We calculated the ionisation energy and surface energy of 9 films with (100) faces that contain oxygen with PBE, using Quantum ESPRESSO 7.5, and the results are collected in the table.

| crystal | crystal structure | film | ionisation energy (eV) | surface energy (J/m²) |
|---|---|---|---|---|
| HgWTeO6(100) | P-42_1m | 10.6 Å | 7.52 | 0.322 |
| Na2La2Sb2O(100) | Imm2 | 4.7 Å | 3.24 | 0.443 |
| LuYV2O8(100) | I-4m2 | 7.1 Å | 7.37 | 0.496 |
| TiO2(100) | P4_2/mnm | 11.6 Å | 7.61 | 0.627 |
| TaNbO5(100) | Pmn2_1 | 9.6 Å | 6.22 | 0.706 |
| LaTaSi2O8(100) | I-4m2 | 3.5 Å | 6.64 | 0.752 |
| ScInO3(100) | C2/m | 17.3 Å | 6.67 | 1.005 |
| LuInO3(100) | C2/m | 17.5 Å | 6.25 | 1.017 |
| SnO2(100) | rutile | 12.0 Å | 7.98 | 1.054 |

The ionisation energy spans from 3.24 eV for Na2La2Sb2O(100) up to 7.98 eV for SnO2(100). Between the ionisation energy and the surface energy there is no clear relation in this table. Compare TaNbO5(100) with LuInO3(100). The ionisation energy is almost equal (6.22 eV against 6.25 eV), while the surface energy is 0.706 J/m² for the one and 1.017 J/m² for the other.